### Calculated band gap, electron affinity and mean nearest-neighbour distance of films that contain indium

Calculations with PBEsol in Quantum ESPRESSO 7.5 give the band gap, electron affinity and mean nearest-neighbour distance of the 11 films that contain indium listed here.

```
crystal              crystal structure                     film  band gap (eV)  electron affinity (eV)  mean nearest-neighbour distance (Å)
InCuTe2(110)                     I-42d                    6.5 Å          0.230                    4.62                               2.5807
InN(11-20)                    wurtzite                    5.3 Å          0.408                    4.88                               2.0867
InAs(110)                            –  13 Å, As at the surface          0.538                    4.31                               2.6206
AgInTe2(11-20)                     R3m                    9.2 Å          0.676                    4.37                               2.7353
InSb(110)                  zinc blende                    9.2 Å          0.704                    3.87                               2.8106
YAl2InN4(11-20)                    R3m                    7.8 Å          0.820                    3.19                               2.0431
Ga3InN4(010)                        Cm                    4.9 Å          0.882                    4.61                               1.9075
Ga2InN3(100)                    Cmc2_1                    5.0 Å          1.162                    4.82                               1.9034
In2O3(110)                        C2/m                    6.4 Å          1.307                    5.47                               2.0579
Sc2Ga5In3N10(11-20)                  –   8 Å, Sc at the surface          1.398                    2.97                               1.9558
Al3InN4(010)                        Cm                    6.4 Å          1.794                    3.86                               1.8629
```

Crystals with a larger mean nearest-neighbour distance tend to have a smaller band gap. InSb(110) and InCuTe2(110) go against this tendency. The mean nearest-neighbour distance of InSb(110) is larger (2.8106 Å against 2.5807 Å), while its band gap is larger: 0.704 eV against 0.230 eV. InN(11-20) and In2O3(110) have nearly the same mean nearest-neighbour distance (2.0867 Å and 2.0579 Å) but clearly different values of the band gap: 0.408 eV and 1.307 eV. The largest mean nearest-neighbour distance in the table belongs to InSb(110) (2.8106 Å), the smallest to Al3InN4(010) (1.8629 Å).